# Crystals of space group P4/mmm: formation energy, longitudinal speed of sound and shear modulus

This page collects the calculated formation energy, longitudinal speed of sound and shear modulus of 11 crystals of space group P4/mmm, obtained with PBEsol in GPAW.

```
crystal	formation energy (eV/atom)	longitudinal speed of sound (km/s)	shear modulus (GPa)
CaHgF4	-2.6950	4.55	28.4
ZrTiN2	-1.8629	8.91	178.7
Ca2TeSe	-1.8139	4.48	29.1
BaPdO2	-1.5818	5.13	59.1
Ti2TaNbC4	-0.8292	8.52	222.6
TiVC2	-0.6846	10.32	214.6
HfGeN2	-0.6528	5.66	84.7
Pb2SeS	-0.5324	3.46	30.5
LiAsSe2	-0.4878	4.68	35.2
LuIn2Ge	-0.3977	3.52	31.1
Al3Ag	-0.0437	5.60	43.0
```

Ti2TaNbC4 tops the table in shear modulus with 222.6 GPa, while CaHgF4 is at the bottom with 28.4 GPa. Shear modulus and longitudinal speed of sound mostly rise together: a higher shear modulus usually means a higher longitudinal speed of sound. One exception is Pb2SeS compared with CaHgF4: a higher shear modulus (30.5 GPa against 28.4 GPa), but a lower longitudinal speed of sound (3.46 km/s against 4.55 km/s).